All 10 films with (001) faces in the table were run with HSE06 in the unnamed code, and the columns give minimum direct gap, ionisation energy, mean nearest-neighbour distance and electron affinity.

\begin{tabular}{lrrrrrr}
\hline
crystal & crystal structure & film & minimum direct gap (eV) & ionisation energy (eV) & mean nearest-neighbour distance (Å) & electron affinity (eV) \\
\hline
Sr3SiO(001) & Pnma & 3.5 Å & 0.444 & 2.7 & 2.57 & 2.2 \\
Sr2NF(001) & Fd-3m & 7.9 Å & 1.584 & 2.9 & 2.55 & 1.3 \\
LaAs2(001) & P2\_1/c & 20.3 Å & 0.903 & 3.8 & 2.67 & 3.2 \\
Ca2PN3(001) & Cmce & 5.6 Å & 3.142 & 4.6 & 1.86 & 1.5 \\
Li2O(001) & Pnma & 11.7 Å & 3.894 & 4.7 & 1.89 & 0.8 \\
GeN2(001) & Pa-3 & 7.0 Å & 2.847 & 5.5 & 1.61 & 3.3 \\
BaTiS4(001) & C2/c & 8.3 Å & 2.348 & 5.7 & 2.31 & 3.4 \\
NbGaO4(001) & P2/c & 12.4 Å & 4.297 & 7.9 & 1.89 & 3.6 \\
TaGaO4(001) & P2/c & 12.4 Å & 4.653 & 7.9 & 1.90 & 3.3 \\
ScVO4(001) & I4\_1/a & 5.3 Å & 4.722 & 9.0 & 1.76 & 4.3 \\
\hline
\end{tabular}

For Sr3SiO(001) the ionisation energy is 2.7 eV, the lowest in the set, whereas ScVO4(001) reaches 9.0 eV, the highest. In general, a higher ionisation energy comes with a larger minimum direct gap in this table.

Compare BaTiS4(001) with Ca2PN3(001): BaTiS4(001) has the higher ionisation energy, 5.7 eV against 4.6 eV, while its minimum direct gap of 2.348 eV is smaller than the 3.142 eV of Ca2PN3(001). Mean ionisation energy: 6.4 eV for the 5 crystals that contain oxygen, 4.5 eV for all the others.